Values of effective hole mass, volume per atom and formation energy were computed with vdW-DF-C09 in SIESTA 5.4.2 for 16 crystals that contain germanium. They are listed below.

```
crystal	hole mass (mₑ)	volume per atom (Å³)	formation energy (eV/atom)
MgGeN2 (R-3m)	0.7	9.752	-0.739
Ca2TiGeN4 (I-4)	1.7	13.626	-1.381
TiGe2O6 (C2/c)	2.1	12.855	-2.150
GeSnS2 (Cc)	0.3	22.159	-0.654
Si4GeC5 (I-4m2)	0.5	10.872	-0.105
ScGe2SbTe5 (P3m1)	0.1	29.043	-0.438
Hf2SiGeO8 (C2/m)	1.7	10.675	-3.004
Sr4Ca4Ge3Sn (Pm)	0.4	30.710	-0.772
TiGe4SnO12 (C2)	2.2	13.225	-1.863
GeS (Pnma)	0.4	20.137	-0.557
ScGe2SbSe5 (P3m1)	0.4	24.078	-0.708
GeBi2Te2Se2 (R3m)	1.0	29.776	-0.248
GeSnS2 (P1)	0.3	22.061	-0.654
Ge3Pb5O8 (Imm2)	3.4	17.830	-1.221
Ge2SnO6 (C2/c)	2.6	13.082	-1.582
Zn2GeO4 (spinel)	1.2	10.492	-1.692
```

A higher formation energy usually goes together with a smaller effective hole mass in this table. This does not hold for Si4GeC5 and GeSnS2 (Cc): Si4GeC5 has the higher formation energy of the two, −0.105 eV/atom compared with −0.654 eV/atom, while its effective hole mass of 0.5 mₑ is larger than the 0.3 mₑ of GeSnS2 (Cc).